The table below lists the longitudinal speed of sound, shear modulus and transverse speed of sound of 6 crystals of space group P4/mmm, all calculated with MACE-MPA-0 in MACE 0.3.16.

```
crystal,longitudinal speed of sound (km/s),shear modulus (GPa),transverse speed of sound (km/s)
HfTaSiC,5.401,105,3.062
NbGaCo2,5.572,69,2.800
KTa2AgO6,6.337,93,3.474
Ba4Zr3SnO12,6.433,84,3.686
Ba3Zr2TiO9,6.795,90,3.896
NaLaZr2O6,7.130,69,3.689
```

The transverse speed of sound spans from 2.800 km/s for NbGaCo2 up to 3.896 km/s for Ba3Zr2TiO9. On the whole, a higher longitudinal speed of sound goes along with a higher transverse speed of sound in this set.

The trend breaks for NbGaCo2 relative to HfTaSiC, where a higher longitudinal speed of sound (5.572 km/s rather than 5.401 km/s) comes with a transverse speed of sound that is lower, namely 2.800 km/s rather than 3.062 km/s. For the 3 crystals that contain zirconium, the mean transverse speed of sound is 3.757 km/s. The rest of the table averages 3.112 km/s.